# Results for crystals of three elements: band gap and cohesive energy

For 13 crystals of three elements, the band gap and cohesive energy were calculated in the unnamed code at the PBEsol level and are listed in the table. The mean atomic mass is not a calculated result. It follows from the formula.

| crystal | structure | mean atomic mass (u) | band gap (eV) | cohesive energy (eV/atom) |
|---|---|---|---|---|
| CsHgBr3 | cubic perovskite | 114.6 | 0.00 | 2.2 |
| CdSiAs2 | I-42d | 72.6 | 0.60 | 3.3 |
| CsGeBr3 | Pm-3m | 89.1 | 0.34 | 3.1 |
| Ba2TiO4 | P4/mmm | 55.2 | 1.97 | 6.4 |
| Hf2N2O | C2/m | 80.2 | 1.91 | 7.9 |
| WSeS | P-3m1 | 98.3 | 0.92 | 5.9 |
| LiGeN | P6_3mc | 31.2 | 1.47 | 4.1 |
| ScOF | P2_1/c | 26.7 | 4.56 | 6.9 |
| TiOF2 | P4_2/mmc | 25.5 | 2.02 | 6.2 |
| HfSiO4 | I4_1/amd | 45.1 | 5.38 | 7.5 |
| SnSeS | P3m1 | 76.6 | 0.84 | 3.7 |
| CsCdF3 | cubic perovskite | 60.5 | 3.23 | 3.7 |
| ScOF | P4/nmm | 26.7 | 4.43 | 6.8 |

Hf2N2O has the highest cohesive energy, at 7.9 eV/atom. CsHgBr3 has the lowest, at 2.2 eV/atom. There is a general tendency for the band gap to be larger in crystals where the cohesive energy is higher. Hf2N2O goes against this tendency. Its cohesive energy is higher than that of CsCdF3 (7.9 eV/atom against 3.7 eV/atom), yet its band gap is smaller (1.91 eV against 3.23 eV). Averaged over the 6 crystals that contain oxygen, the cohesive energy is 7.0 eV/atom. For the rest it is 3.7 eV/atom.